This table gives mean nearest-neighbour distance and formation energy for 9 crystals that contain selenium. The values are not measured. They were calculated with r2SCAN+rVV10, using VASP.

| crystal | structure | mean nearest-neighbour distance (Å) | formation energy (eV/atom) |
|---|---|---|---|
| Sn4Se3S | Pm | 2.71 | −0.50 |
| Pb2SeS | Amm2 | 2.75 | −0.66 |
| TiTeSe | P-6m2 | 2.69 | −0.91 |
| Mo4TeSe5S2 | P3m1 | 2.52 | −0.74 |
| Mg4TeSe2S | I-42m | 2.52 | −1.39 |
| Sn3TeSe2 | C2/c | 2.99 | −0.37 |
| Sn3Sb6Te11Se | Cm | 3.02 | −0.18 |
| Ge2Sb4Te7Se | Pm | 2.95 | −0.12 |
| GeSnSe2 | P2_1/c | 2.61 | −0.34 |

As a rule of thumb for this table, the larger the mean nearest-neighbour distance, the higher the formation energy. Not every pair of crystals follows it. Compare Pb2SeS and GeSnSe2. Pb2SeS has the larger mean nearest-neighbour distance, 2.75 Å against 2.61 Å. Its formation energy, however, is lower: −0.66 eV/atom against −0.34 eV/atom.